Calculations with PBEsol in the unnamed code supply the Drude plasma energy, longitudinal speed of sound, Fermi velocity and lattice parameter a of the 6 crystals of space group R-3m that contain silicon gathered in the following table.

```
crystal  Drude plasma energy (eV)  longitudinal speed of sound (km/s)  mean Fermi velocity (×10⁵ m/s)  a (Å)
TaSiC2                      5.819                                7.34                            6.71   2.97
TaSiGe2                     5.749                                4.60                            6.00   3.31
HfNbSi2                     4.093                                5.31                            4.03   3.64
ZrMoSi2                     3.842                                5.91                            3.49   3.66
ZrNbSi2                     3.614                                6.20                            3.84   3.67
SrSi2                       2.303                                5.99                            4.44   3.89
```

With 5.819 eV, TaSiC2 has the highest Drude plasma energy in the table, and SrSi2 has the lowest, at 2.303 eV. Here the ranking by lattice parameter a is a precise inversion of the ranking by Drude plasma energy.